The table below lists the density and volume per atom of 8 crystals with the zinc-blende structure, calculated with r2SCAN+D3(BJ) in VASP. Unlike the other columns, the mean atomic mass requires no calculation, as it is fixed by the formula.

```
crystal  density (g/cm³)  volume per atom (Å³)  mean atomic mass (u)
BeS                  2.4                  14.3                    21
MgO                  2.9                  11.7                    20
GaF                  3.3                  22.1                    44
SnTe                 4.5                  45.4                   123
InAs                 5.6                  28.1                    95
CuO                  6.0                  11.0                    40
HgTe                 7.8                  34.9                   164
TaN                 12.3                  13.2                    97
```

Crystals with a larger volume per atom generally have a higher mean atomic mass as well, although the trend is not without exceptions. For GaF and TaN the pattern is reversed: GaF has the larger volume per atom (22.1 Å³ vs 13.2 Å³) but the lower mean atomic mass (44 u vs 97 u). In terms of volume per atom, the extremes are SnTe (45.4 Å³) and CuO (11.0 Å³).